Calculated volume per atom and density are given below for 9 crystals of space group I4mm that contain oxygen. All values were obtained with MACE-MPA-0 using MACE.

```
crystal	volume per atom (Å³)	density (g/cm³)
HfRuPb2O6	13.576	9.662
BaHfCuO4	13.840	7.599
BaSrNbO4	15.904	5.696
Ti2GePbO6	14.266	5.489
ZnSnO2	16.409	5.467
KNa2AuO2	18.846	4.612
WMoO5	18.848	4.528
TaNbO5	19.405	4.326
HfMoO5	19.451	4.323
```

- As a rule, though not always, a larger volume per atom comes with a lower density.
- Compare BaSrNbO4 and Ti2GePbO6: the volume per atom is larger for BaSrNbO4 (15.904 Å³ as opposed to 14.266 Å³), yet the density of BaSrNbO4 is higher, at 5.696 g/cm³ against 5.489 g/cm³.
- Although BaSrNbO4 has the larger volume per atom, it is the denser of the two, because its atoms are heavier on average (55 u against 47 u for Ti2GePbO6). Density is mean atomic mass divided by volume per atom, so the heavier atoms more than make up for the extra room.
- In terms of volume per atom, HfMoO5 comes top with 19.451 Å³ and HfRuPb2O6 bottom with 13.576 Å³.